## Crystals of four elements: band gaps

The following table collects band gaps for 13 crystals of four elements. These are calculated values, obtained with PBEsol using GPAW. Before these calculations, the structures had been relaxed with another method, PBE. We should keep in mind that the mean atomic mass is taken from the formula. It is not a calculated result.

```
crystal     structure  mean atomic mass (u)  band gap (eV)
TiTaSi2Ge2         C2                    72           0.00
Zn4TeSeS2          Cm                    67           0.83
Al2GaInO6       P-6m2                    33           1.80
LuAlCdC2        P-4m2                    68           0.56
Li2TaNbO6        C2/m                    38           3.65
LiBe2GeSn      P4/nmm                    43           0.00
Hf2Ta2NbC5       Imm2                    87           0.00
TiSiCO6            P2                    20           3.65
FeCoAgPb        F-43m                   107           0.00
Ca2SbPO6        Fm-3m                    33           1.89
AlGaSbN        Pmc2_1                    58           0.00
TiTlPSe5         C2/m                    85           0.86
Mg4Te2SeS        Imm2                    58           0.93
```

There is a tendency in the table for the band gap to be smaller where the mean atomic mass is higher. The tendency is not without exceptions. Compare TiTlPSe5 with LiBe2GeSn: the mean atomic mass of TiTlPSe5, 85 u, is higher than the 43 u of LiBe2GeSn, and yet the band gap of TiTlPSe5, 0.86 eV, is larger than that of LiBe2GeSn, 0.00 eV. If we take the 4 crystals that contain oxygen, their mean band gap is 2.75 eV. For the remaining crystals it is 0.35 eV.